For 17 crystals of space group Fm-3m, the lattice parameter a and Fermi velocity were calculated with PBEsol using SIESTA, and the results are given below.

| crystal | a (Å) | mean Fermi velocity (×10⁵ m/s) |
|---|---|---|
| Li3Ag | 6.319 | 7.60 |
| Li3Zn | 6.270 | 7.63 |
| Pd3Sn | 6.329 | 8.34 |
| Au3Si | 6.475 | 11.77 |
| Au3Sn | 6.724 | 11.33 |
| Li3Pb | 6.642 | 8.56 |
| Cu3Sn | 6.068 | 12.73 |
| AlCu3 | 5.776 | 11.87 |
| ZnPb3 | 7.582 | 11.43 |
| CaMg3 | 7.393 | 6.49 |
| Li3Ga | 6.314 | 8.28 |
| Li3La | 7.415 | 2.08 |
| Li3In | 6.597 | 8.56 |
| Au3Pb | 6.829 | 10.78 |
| InAu3 | 6.640 | 13.63 |
| FeNi3 | 5.561 | 2.52 |
| Li3Au | 6.194 | 7.34 |

Of all entries, InAu3 has the highest Fermi velocity (13.63 ×10⁵ m/s) and Li3La the lowest (2.08 ×10⁵ m/s). Within this table, the lattice parameter a does not follow the Fermi velocity in any clear way. Of the crystals, 5 contain gold. Their mean Fermi velocity is 10.97 ×10⁵ m/s, compared with 8.01 ×10⁵ m/s for the remainder.